**Calculated electron–phonon coupling constant and density of crystals of three elements**

The electron–phonon coupling constant and density shown here for 8 crystals of three elements come from PBEsol calculations run in the unnamed plane-wave code.

| crystal | electron–phonon coupling λ | density (g/cm³) |
|---|---|---|
| Ta2WN3 (Amm2) | 0.79 | 15.6 |
| NbWMo (I4mm) | 0.19 | 12.8 |
| CuAgSb2 (P-3m1) | 0.68 | 8.2 |
| ZrGeSb (P4/nmm) | 0.31 | 7.7 |
| TiMoN (Imma) | 0.61 | 7.4 |
| ZrTiC2 (P4/nmm) | 0.21 | 5.9 |
| TiMoSi4 (F222) | 0.26 | 5.3 |
| Sc2AsO (R-3m) | 0.84 | 5.0 |

In this table, the electron–phonon coupling constant and the density don't seem to be related in any clear way.